Computed values of the density and volume per atom are given for 19 crystals of space group R3m. We used rVV10 within the unnamed code. The calculations do not produce the mean atomic mass. We obtain it from the formula of each crystal.

```
crystal,density (g/cm³),volume per atom (Å³),mean atomic mass (u)
SeCO,2.7,22.27,35.66
ScGaGeS4,3.5,21.18,45.08
Zn2In2S5,4.2,22.88,57.86
InS,4.5,27.24,73.44
ZnIn2P2I2,4.7,31.04,87.25
MoS2,4.8,18.46,53.36
AlGaSbN,4.9,19.66,58.12
MgSiTe3,5.1,28.45,87.04
GaBSbN,5.7,15.85,54.08
NbTeS,5.8,24.05,84.19
ZnPbTeSe,6.0,33.13,119.79
InGeSbTe4,6.2,31.55,117.09
GaInSbN,6.3,21.24,80.08
Si4Ge4Pb3C3,6.3,20.05,75.75
TiHgSnTe4,6.7,31.10,125.37
SnPbTeSe2,6.7,30.28,122.29
Bi2Te3,7.3,36.63,160.15
Bi2TeSe2,7.3,31.89,140.70
Au2Bi2PNCl2,7.7,24.90,115.97
```

Among these crystals, the density is highest for Au2Bi2PNCl2 (7.7 g/cm³). It is lowest for SeCO (2.7 g/cm³). We observe a positive trend between the mean atomic mass and the density. Exceptions may occur.

Compare ZnIn2P2I2 with GaBSbN. The mean atomic mass is higher for ZnIn2P2I2 (87.25 u against 54.08 u). The density is lower for ZnIn2P2I2 (4.7 g/cm³ against 5.7 g/cm³). Of ZnIn2P2I2 and GaBSbN, ZnIn2P2I2 has the heavier atoms, yet it is the less dense of the two. Its atoms take up more room, with a volume per atom of 31.04 Å³ against 15.85 Å³. Density is the mean atomic mass divided by the volume per atom. The larger volume per atom of ZnIn2P2I2 therefore accounts for the difference. The mean density is 7.4 g/cm³ over the 3 crystals that contain bismuth. It is 5.3 g/cm³ over the remaining crystals.